**Calculated surface energy and mean nearest-neighbour distance across films that contain silver**

The table below lists the surface energy and mean nearest-neighbour distance of 10 films that contain silver, all calculated with PBEsol in VASP.

| crystal | crystal structure | film | surface energy (J/m²) | mean nearest-neighbour distance (Å) |
|---|---|---|---|---|
| BaAg2SnSe4(010) | I222 | 3.7 Å | 0.2 | 2.582 |
| Ag2O(111) | Pn-3m | 8.1 Å | 0.6 | 2.044 |
| Ag2Pd(100) | C2/m | 16.9 Å | 1.6 | 2.764 |
| AgCl(001) | rock salt | 5.4 Å | 0.2 | 2.660 |
| AgGaS2(110) | I-42d | 8.0 Å | 0.4 | 2.291 |
| AlAgO2(010) | Pna2_1 | 6.9 Å | 1.4 | 1.855 |
| AgAuS(100) | Cmcm | 4.5 Å | 0.2 | 2.325 |
| Ag2PdO2(010) | Immm | 9.0 Å | 0.8 | 2.123 |
| AlAgS2(110) | I-42d | 9.9 Å | 0.5 | 2.285 |
| CuAgAu2Sn2(001) | Immm | 6.8 Å | 0.7 | 2.799 |

In this table, surface energy and mean nearest-neighbour distance show no clear relation to each other.